**Point defects in crystals that contain lead and their defect formation energy, outward shift of the neighbours and maximum shift of a host atom**

This table holds calculated values for 14 point defects in crystals that contain lead. It gives their defect formation energy, outward shift of the neighbours and maximum shift of a host atom. SevenNet-l3i5 in SevenNet was used.

| crystal | crystal structure | defect | defect formation energy (eV) | mean outward shift of neighbours (Å) | max. shift of a host atom (Å) |
|---|---|---|---|---|---|
| ZrTi2Pb3O9 | Pmm2 | Zr-on-Pb antisite (site 2 of 2), cell of 30 atoms | -2.83 | -0.14 | 0.701 |
| TiSnPb2O6 | R3m | Ti-on-Pb antisite (site 2 of 2), cell of 30 atoms | -0.83 | -0.06 | 0.132 |
| SiGe2Pb | Pmn2_1 | Pb vacancy, cell of 31 atoms | 0.77 | -0.52 | 0.753 |
| HgPt10Si2Pb | Pmmm | Pb-on-Pt antisite (site 3 of 4), cell of 28 atoms | 0.81 | 0.07 | 0.201 |
| Pb3Te2Se | P-3m1 | Pb-on-Te antisite, cell of 24 atoms | 1.69 | 0.01 | 0.062 |
| Pb2TeSe | Cm | Pb-on-Se antisite (site 2 of 3), cell of 24 atoms | 2.07 | 0.10 | 0.128 |
| Sn3PbO8 | Cmmm | O vacancy (site 1 of 3), cell of 23 atoms | 2.31 | 0.04 | 0.483 |
| Pb2SeS | P4/nmm | Pb-on-Se antisite, cell of 32 atoms | 2.41 | 0.08 | 0.136 |
| ZnCu2PbS4 | I-4 | Zn vacancy, cell of 31 atoms | 2.60 | -0.02 | 0.099 |
| MgPb3Se4 | R-3m | Mg vacancy, cell of 31 atoms | 2.72 | 0.12 | 0.117 |
| PbSbBrO2 | I4mm | Sb vacancy, cell of 24 atoms | 3.62 | 0.51 | 0.531 |
| Ti2SnPb3O9 | Cmm2 | O vacancy (next to 2 Ti), cell of 29 atoms | 4.70 | 0.24 | 0.303 |
| Ge3PbO8 | Immm | Ge vacancy (site 1 of 2), cell of 23 atoms | 9.81 | 0.13 | 0.135 |
| Zr3PbO4F6 | Fm-3m | Zr vacancy, cell of 27 atoms | 15.48 | 0.15 | 0.725 |

The largest value of the outward shift of the neighbours is 0.51 Å, for the Sb vacancy in PbSbBrO2. The smallest is -0.52 Å, for the Pb vacancy in SiGe2Pb. The defect formation energy and the outward shift of the neighbours tend to rise together. A higher defect formation energy mostly goes with a larger outward shift of the neighbours. The Zn vacancy in ZnCu2PbS4 is an exception. Its defect formation energy is higher than that of the Pb-on-Pt antisite in HgPt10Si2Pb (2.60 eV against 0.81 eV). But its outward shift of the neighbours is smaller: -0.02 Å against 0.07 Å.

We treat neutral defects only. The energies assume exchange of atoms with the pure elements.